For 8 crystals that contain oxygen, I ran PBE calculations in VASP and collected the band gap, formation energy, effective hole mass and volume per atom in the table below. Measured band gaps are usually larger than those calculated with PBE. Keep in mind that these calculations say nothing about whether each crystal can be made. Some of them exist only on paper.

```
crystal              band gap (eV)  formation energy (eV/atom)  hole mass (mₑ)  volume per atom (Å³)
LaAl2BiO6 (R3)                3.19                       -2.70           2.485                 11.21
NaTa2Ag3Sb2O12 (R3)           1.81                       -1.62           2.560                 12.26
Lu6TaNbO14 (C2/m)             3.06                       -3.41           2.165                 12.58
CsLiTa2O6 (R3m)               2.93                       -2.49           1.718                 13.80
LaScO3 (C2/m)                 3.73                       -3.38           1.868                 14.38
La2GePbO6 (I4/m)              1.64                       -2.28           0.994                 14.63
CaZnCd2O4 (Pm)                0.71                       -1.56           0.507                 16.00
Ba2LaTaO6 (C2/m)              3.60                       -3.10           1.803                 16.44
```

The band gap and the formation energy tend to move in opposite directions in this table. Compare Ba2LaTaO6 with Lu6TaNbO14: at 3.60 eV against 3.06 eV, the band gap of Ba2LaTaO6 is larger, while its formation energy of -3.10 eV/atom is higher than the -3.41 eV/atom of Lu6TaNbO14. Of all entries, LaScO3 has the largest band gap (3.73 eV), while the band gap of CaZnCd2O4 is smallest (0.71 eV). For the 4 crystals that contain lanthanum, the mean band gap comes to 3.04 eV, compared with 2.13 eV for all other entries.